Mean nearest-neighbour distance and density for a set of crystals that contain vanadium

Calculations with PBE in GPAW 26.7.0 provided the mean nearest-neighbour distance and density of 13 crystals that contain vanadium, which are summarized in the table below. Unlike the other columns, the mean atomic mass is taken from the formula and not from the calculations.

```
crystal             mean nearest-neighbour distance (Å)  mean atomic mass (u)  density (g/cm³)
HfV3O8 (P2/m)                                     1.945                  38.3            5.878
VInAg2O5 (P4mm)                                   2.067                  51.3            6.129
Ta3VO10 (Pmm2)                                    1.892                  53.8            7.196
VAl5 (R-3c)                                       2.712                  31.0            3.336
V2Mn (CdI2 type)                                  2.492                  52.3            7.000
HfVWC3 (P-3m1)                                    2.178                  74.9           11.668
Ta2V3Si (P6_3/mmc)                                2.602                  90.5           10.137
V2CoRuSi2 (Pmn2_1)                                2.385                  53.0            6.767
V4W4Si3Sn (P-43m)                                 2.561                  95.2            8.763
TiVWGe6 (P2)                                      2.628                  79.8            8.596
TaVN2 (P3m1)                                      1.953                  65.0            9.056
Ti3VWSi3 (P6_322)                                 2.546                  57.8            6.455
VSi (zinc blende)                                 2.398                  39.5            3.089
```

The mean nearest-neighbour distance ranges from 1.892 Å for Ta3VO10 to 2.712 Å for VAl5. Comparing the mean nearest-neighbour distance with the mean atomic mass across the table reveals no consistent pattern. Although HfV3O8 and TaVN2 are very close in mean nearest-neighbour distance, at 1.945 Å and 1.953 Å, their values of the mean atomic mass, 38.3 u and 65.0 u, are clearly apart.